**A table of minimum optical phonon frequency and formation energy for crystals that contain gallium**

In this section we turn to 9 crystals that contain gallium, whose minimum optical phonon frequency and formation energy were calculated with PBEsol using VASP and are set out in the table below.

| crystal | min. optical phonon at Γ (cm⁻¹) | formation energy (eV/atom) |
|---|---|---|
| GaAuBi2 (P4/mmm) | 13 | 0.08 |
| Ga3Sn (Cm) | 49 | 0.04 |
| GaIn3 (Cmmm) | 29 | 0.02 |
| AlGa3Sb4 (P3m1) | 37 | -0.10 |
| Ga3Pt (Pm-3n) | 44 | -0.30 |
| AlGa2AsN4 (P-42m) | 137 | -0.32 |
| YGa3N4 (P3m1) | 53 | -0.73 |
| LaGaGe (I4_1md) | -38 | -0.79 |
| GaInBi2O6 (P-6m2) | 46 | -1.47 |

The minimum optical phonon frequencies range from -38 cm⁻¹ for LaGaGe up to 137 cm⁻¹ for AlGa2AsN4. As far as this set of crystals is concerned, the minimum optical phonon frequency gives no clear indication of the formation energy. In the table of phonon frequencies that follows, a negative entry stands for an imaginary frequency, and its presence indicates that the structure is not stable in the form considered here.